### Crystals of space group Cmcm: band gaps

Listed are 18 crystals of space group Cmcm and their band gaps. The calculations used GLLB-SC and were carried out in GPAW. The structures were relaxed with a different method, PBEsol, before these calculations. The mean atomic mass comes from the formula alone, not from the calculations.

<table>
<tr><th>crystal</th><th>band gap (eV)</th><th>mean atomic mass (u)</th></tr>
<tr><td>SrZrO3</td><td>6.70</td><td>45.4</td></tr>
<tr><td>CsAuO2</td><td>3.07</td><td>90.5</td></tr>
<tr><td>MgZr2O5</td><td>7.54</td><td>35.8</td></tr>
<tr><td>MgCdHF3</td><td>7.10</td><td>32.5</td></tr>
<tr><td>Li4GeO4</td><td>7.46</td><td>18.3</td></tr>
<tr><td>KAuO2</td><td>3.03</td><td>67.0</td></tr>
<tr><td>Ag2Se</td><td>1.07</td><td>98.2</td></tr>
<tr><td>NaBF4</td><td>14.52</td><td>18.3</td></tr>
<tr><td>Pb2O3</td><td>1.81</td><td>92.5</td></tr>
<tr><td>Na2CuP</td><td>1.94</td><td>35.1</td></tr>
<tr><td>SrCaZnN2</td><td>2.40</td><td>44.2</td></tr>
<tr><td>KAgO2</td><td>2.47</td><td>44.7</td></tr>
<tr><td>LiTaO3</td><td>6.27</td><td>47.2</td></tr>
<tr><td>SrCaTi2O6</td><td>4.19</td><td>31.9</td></tr>
<tr><td>NaAuO2</td><td>2.64</td><td>63.0</td></tr>
<tr><td>CuAgS</td><td>0.95</td><td>67.8</td></tr>
<tr><td>Li4ZrO4</td><td>7.94</td><td>20.3</td></tr>
<tr><td>Li4TiO4</td><td>7.37</td><td>15.5</td></tr>
</table>

The mean atomic mass mostly runs against the band gap. A larger band gap usually comes with a lower mean atomic mass. Not every crystal fits. CsAuO2 has the larger band gap (3.07 eV, against 1.94 eV for Na2CuP) but the higher mean atomic mass (90.5 u, against 35.1 u). The 3 crystals that contain silver have a mean band gap of 1.50 eV. For the others, the mean is 5.60 eV. The band gap ranges from 0.95 eV for CuAgS to 14.52 eV for NaBF4.

These are calculated crystals, and the calculations do not show that all of them can be made. Some have never existed outside of paper.